**Computed values for films that contain platinum: work function and density of states near the Fermi level**

Here we have 10 films that contain platinum. For each one the table gives the work function and density of states near the Fermi level. These are calculated values, from r2SCAN runs in VASP. A note on structures. These were relaxed with LDA before the calculations here.

```json
[
  {"crystal": "NiPt2IrSi4(100)", "crystal structure": "–", "film": "7 Å, Ni at the surface", "work function (eV)": 4.79, "DOS within 0.2 eV of the Fermi level (states/eV per atom)": 0.4},
  {"crystal": "PtIrSi2(100)", "crystal structure": "–", "film": "7 Å, Ir at the surface", "work function (eV)": 4.96, "DOS within 0.2 eV of the Fermi level (states/eV per atom)": 0.4},
  {"crystal": "Ni4PtSi2Ge(100)", "crystal structure": "–", "film": "9 Å, Pt at the surface", "work function (eV)": 5.08, "DOS within 0.2 eV of the Fermi level (states/eV per atom)": 0.5},
  {"crystal": "Pt2IrRuSi4(100)", "crystal structure": "–", "film": "7 Å, Ru at the surface", "work function (eV)": 4.82, "DOS within 0.2 eV of the Fermi level (states/eV per atom)": 0.5},
  {"crystal": "Ni2PdPtSi2(11-20)", "crystal structure": "P3m1", "film": "3.9 Å", "work function (eV)": 4.62, "DOS within 0.2 eV of the Fermi level (states/eV per atom)": 0.7},
  {"crystal": "FeCoNiPt(110)", "crystal structure": "P4mm", "film": "5.5 Å", "work function (eV)": 4.90, "DOS within 0.2 eV of the Fermi level (states/eV per atom)": 0.7},
  {"crystal": "CuPt(10-11)", "crystal structure": "R-3m", "film": "6.9 Å", "work function (eV)": 5.29, "DOS within 0.2 eV of the Fermi level (states/eV per atom)": 0.8},
  {"crystal": "ZnPt3(111)", "crystal structure": "Cu3Au type", "film": "6.7 Å", "work function (eV)": 5.25, "DOS within 0.2 eV of the Fermi level (states/eV per atom)": 0.9},
  {"crystal": "CdNiPt2(010)", "crystal structure": "C2/m", "film": "4.1 Å", "work function (eV)": 4.72, "DOS within 0.2 eV of the Fermi level (states/eV per atom)": 1.7},
  {"crystal": "PdPt(100)", "crystal structure": "P4/nmm", "film": "6.9 Å", "work function (eV)": 4.83, "DOS within 0.2 eV of the Fermi level (states/eV per atom)": 1.7}
]
```

Split the table in two. The 5 crystals that contain silicon have a mean density of states near the Fermi level of 0.5 states/eV per atom. The others have a mean of 1.2 states/eV per atom. Now compare density of states near the Fermi level and work function. In this table there is no clear relation between them.